The following table contains calculated net spin moment per atom and density of states near the Fermi level for 7 crystals of three elements. The calculations were done with LDA in VASP 6.6.1. The structures used here are those obtained from an earlier relaxation with PBE.

| crystal | net moment per atom (μB) | DOS within 0.2 eV of the Fermi level (states/eV per atom) |
|---|---|---|
| TiVO4 (I-4m2) | 0.1 | 0.57 |
| FeBC (P6_3mc) | 0.8 | 0.60 |
| LaCoSi (P4/nmm) | 0.1 | 0.63 |
| NbVO4 (Cmmm) | 0.3 | 0.64 |
| Fe8CN (Fm-3m) | 1.5 | 1.17 |
| TiTaCo6 (P4/mmm) | 0.0 | 1.30 |
| VCo2Sn (Heusler) | 0.6 | 1.36 |

I could not identify a clear trend linking the densities of states near the Fermi level to the net spin moments per atom in this set. The smallest net spin moment per atom in this set is that of TiTaCo6 (0.0 μB), and the largest is that of Fe8CN (1.5 μB).